Crystals of space group P-3m1, with calculated density and mean nearest-neighbour distance

Listed below are 16 crystals of space group P-3m1 together with their density and mean nearest-neighbour distance. The values come from PBE calculations performed in GPAW 26.7.0. The mean atomic mass is not a calculated result but follows directly from the chemical formula.

| crystal | density (g/cm³) | mean atomic mass (u) | mean nearest-neighbour distance (Å) |
|---|---|---|---|
| Sn3TeSe2 | 6.07 | 106.9 | 3.06 |
| Sn3SeS2 | 5.36 | 83.2 | 2.94 |
| Hf2Nb | 11.65 | 150.0 | 2.94 |
| Ta2Nb4C3 | 10.09 | 85.5 | 2.20 |
| Al3Pt2 | 9.57 | 94.2 | 2.53 |
| Al6Co3Ni2Ag | 6.17 | 47.0 | 2.48 |
| Ga3Pt2 | 11.69 | 119.9 | 2.56 |
| Ni2Ge3 | 7.38 | 67.1 | 2.51 |
| Hf3TiAl2C2 | 8.51 | 82.7 | 2.41 |
| Zr2TiSe6 | 6.00 | 78.2 | 2.66 |
| Al2InF9 | 3.35 | 28.3 | 1.85 |
| Sn6SeS5 | 5.21 | 79.3 | 2.93 |
| SiGe2 | 4.23 | 57.8 | 2.44 |
| PdIr | 16.73 | 149.3 | 2.73 |
| CrAuS2 | 7.45 | 78.3 | 2.52 |
| YScF6 | 3.79 | 31.0 | 2.17 |

The mean nearest-neighbour distances and mean atomic masses broadly follow each other: where the mean nearest-neighbour distance is larger, the mean atomic mass is mostly higher too. A case that does not fit is the comparison of Zr2TiSe6 (mean nearest-neighbour distance 2.66 Å, mean atomic mass 78.2 u) with Ta2Nb4C3 (mean nearest-neighbour distance 2.20 Å, mean atomic mass 85.5 u), where the larger mean nearest-neighbour distance is accompanied by a lower mean atomic mass. The mean nearest-neighbour distance is largest for Sn3TeSe2 and smallest for Al2InF9, with values of 3.06 Å and 1.85 Å respectively. For Hf2Nb the mean nearest-neighbour distance is 2.94 Å and the mean atomic mass 150.0 u. For Sn6SeS5 the values are 2.93 Å and 79.3 u, so only the mean atomic mass differs appreciably. PBE usually gives volumes slightly larger than measured ones, and so densities that are slightly too low.